# Results for crystals that contain silicon: minimum direct gap and effective hole mass

The following table covers 10 crystals that contain silicon. It shows their calculated minimum direct gap and effective hole mass, obtained with r2SCAN in GPAW 26.7.0.

```
crystal,minimum direct gap (eV),hole mass (mₑ)
Zr2HfSiO8 (Pm),3.38,2.1
SiC (P-6m2),3.19,0.5
Si5GeN8 (Cc),4.97,1.4
TiSi3C4 (P-4m2),1.67,0.6
ZrHfSi2O8 (Immm),2.22,1.7
ZrHf2SiO8 (I-4m2),4.79,2.7
Si2GeSnO8 (Pm),3.16,1.4
Cu2SiSe3 (Cc),0.68,0.3
Si7SnC8 (Cm),2.05,0.7
SiGeSn4O8 (P3m1),1.67,0.9
```

On the whole, a larger effective hole mass goes with a larger minimum direct gap in this table. A few crystals may not follow this. The tendency does not hold everywhere. Take SiGeSn4O8 and SiC. The effective hole mass of SiGeSn4O8 is 0.9 mₑ and that of SiC is 0.5 mₑ, so SiGeSn4O8 has the larger effective hole mass. Even so, the minimum direct gap of SiGeSn4O8 is smaller than that of SiC, 1.67 eV compared with 3.19 eV. For the effective hole mass, a mean of 2.2 mₑ holds for the 3 crystals that contain zirconium, and a mean of 0.8 mₑ for the others. ZrHf2SiO8 has the largest effective hole mass in the table, 2.7 mₑ. At the other end, Cu2SiSe3 has the smallest effective hole mass, 0.3 mₑ.

We should keep one limit in mind. These calculations cannot tell us whether every crystal here can actually be made, and some exist only on paper.